The data cover 7 crystals that contain nickel. For each one the table gives the mean nearest-neighbour distance, Poisson's ratio and longitudinal speed of sound. We calculated them with PET-OMat-S, using UPET.

```
crystal       structure  mean nearest-neighbour distance (Å)  Poisson's ratio  longitudinal speed of sound (km/s)
Fe2NiPt5         I4/mmm                                2.718             0.25                                 4.1
FeNi2Pt2           Imm2                                2.496             0.31                                 4.5
In3Ni6CuAu2        Pmm2                                2.527             0.35                                 4.2
Al2NiPt5         I4/mmm                                2.722             0.32                                 4.5
Co3Ni5Si2Ge2       P3m1                                2.345             0.38                                 5.7
Ni6SiGe2            P-6                                2.362             0.34                                 5.6
Ni3SO6               R3                                1.797             0.28                                 7.0
```

Al2NiPt5 has the largest mean nearest-neighbour distance in the table, 2.722 Å. Ni3SO6 has the smallest mean nearest-neighbour distance, 1.797 Å. In most cases, the longitudinal speed of sound is lower where the mean nearest-neighbour distance is larger. This is a tendency, not a rule. One exception is Al2NiPt5. It has a larger mean nearest-neighbour distance than In3Ni6CuAu2 (2.722 Å against 2.527 Å), but its longitudinal speed of sound is higher (4.5 km/s against 4.2 km/s).